The table lists the minimum direct gap and surface energy of 12 films with (11-20) faces, calculated with LDA in SIESTA 5.4.2.

```
crystal          crystal structure   film  minimum direct gap (eV)  surface energy (J/m²)
Hg2AsI(11-20)                  R3m  6.7 Å                    1.512                   0.25
KYF4(11-20)                   R-3m  7.9 Å                    6.760                   0.60
NaSnP(11-20)                P6_3mc  7.7 Å                    1.009                   0.70
MgZnSeS(11-20)                P3m1  8.1 Å                    2.782                   0.54
ScInN2(11-20)                 P3m1  7.1 Å                    1.554                   1.75
CdHgSeS(11-20)                 R3m  6.4 Å                    1.299                   0.47
Li2S(11-20)               P6_3/mmc  3.9 Å                    3.024                   0.62
MgZn3O4(11-20)                P3m1  4.8 Å                    2.127                   1.61
AlP(11-20)                wurtzite  3.9 Å                    2.343                   0.93
InSb(11-20)               wurtzite  4.6 Å                    1.336                   0.45
CaBe2As2(11-20)              P-3m1  9.5 Å                    1.442                   1.05
NaBiF4(11-20)                 R-3m  6.0 Å                    3.664                   0.58
```

No clear link between minimum direct gap and surface energy is visible here. Of all entries, ScInN2(11-20) has the highest surface energy and Hg2AsI(11-20) the lowest: 1.75 J/m² and 0.25 J/m².